**Films that contain gallium: calculated surface energy, ionisation energy and band gap**

Calculated values of the surface energy, ionisation energy and band gap are presented for 14 films that contain gallium. The calculations were carried out with VASP at the PBE level.

```
crystal,crystal structure,film,surface energy (J/m²),ionisation energy (eV),band gap (eV)
LiGaTe2(110),I-42d,9.1 Å,0.28,5.597,1.81
Al2Ga3Sb5(11-20),R3m,4.4 Å,0.39,4.940,1.11
Al2Ga2InSb5(11-20),R3m,6.7 Å,0.46,4.733,0.16
AlGa2As3(100),Imm2,4.1 Å,0.48,5.357,1.71
AlGa3SbAs3(11-20),P3m1,6.2 Å,0.49,5.119,0.63
Ga5AsP4(010),Cm,3.9 Å,0.53,5.512,1.84
Ga4InP5(100),Imm2,4.0 Å,0.53,5.565,1.92
Ga2In3P5(100),I-4m2,8.2 Å,0.61,5.189,1.28
Ga3InP4(11-20),P3m1,5.9 Å,0.61,5.584,1.14
Al2GaAs2P(010),Imm2,18.0 Å,0.74,5.250,1.04
GaP(11-20),R-3m,7.8 Å,0.77,5.136,1.02
Al5GaAs4P2(010),Cm,18.0 Å,0.80,5.286,0.99
ScGaO3(001),C2/m,11.7 Å,1.37,6.562,2.46
GaIn2N3(100),Cmc2_1,15.6 Å,1.38,5.169,0.42
```

GaIn2N3(100) shows the highest surface energy of the set (1.38 J/m²). At the other end lies LiGaTe2(110), with 0.28 J/m². No clear relationship between the surface energy and the ionisation energy emerges from this table. Comparing ScGaO3(001) with GaIn2N3(100), the surface energy is almost unchanged (1.37 J/m² and 1.38 J/m²), yet the ionisation energy separates them clearly, with 6.562 eV and 5.169 eV.